The minimum direct gaps of 14 crystals of four elements were obtained from OFR2 calculations performed with VASP and are collected in the table. Prior to these calculations, the structures were relaxed with HSE06. The mean atomic mass was determined from the formula of each crystal, not from the calculations.

| crystal | structure | minimum direct gap (eV) | mean atomic mass (u) |
|---|---|---|---|
| ZnCu2SiTe4 | I-42m | 0.41 | 91.4 |
| Y3Sc2InN6 | C2/m | 0.83 | 46.3 |
| ZnAlNO | Pca2_1 | 2.25 | 30.6 |
| Be2Cd3Se4S | I-4m2 | 1.17 | 70.3 |
| ZnGaAgSe3 | Cm | 0.23 | 80.0 |
| AlGa3Ag4Te8 | C2 | 0.63 | 105.5 |
| Sc3In3WO12 | R3 | 3.21 | 45.0 |
| ZnSnAsP | I2_12_12_1 | 0.49 | 72.5 |
| Y3Sc2GaN6 | C2/m | 0.64 | 42.5 |
| AlGa3Ag4S8 | C2 | 1.35 | 57.8 |
| AlGa3Ag4Se8 | C2 | 0.69 | 81.2 |
| Sc3Ga3WO12 | R3 | 3.53 | 37.9 |
| Sc3Al3WO12 | R3 | 3.63 | 31.1 |
| Mg2CdSeS2 | Cmc2_1 | 2.49 | 50.7 |

The minimum direct gap ranges from 0.23 eV for ZnGaAgSe3 to 3.63 eV for Sc3Al3WO12. A tendency is observed for the minimum direct gap to be smaller where the mean atomic mass is higher. A departure from this tendency is seen for AlGa3Ag4S8 and Y3Sc2GaN6. Although the mean atomic mass of AlGa3Ag4S8 (57.8 u) is higher than that of Y3Sc2GaN6 (42.5 u), its minimum direct gap is larger, at 1.35 eV against 0.64 eV.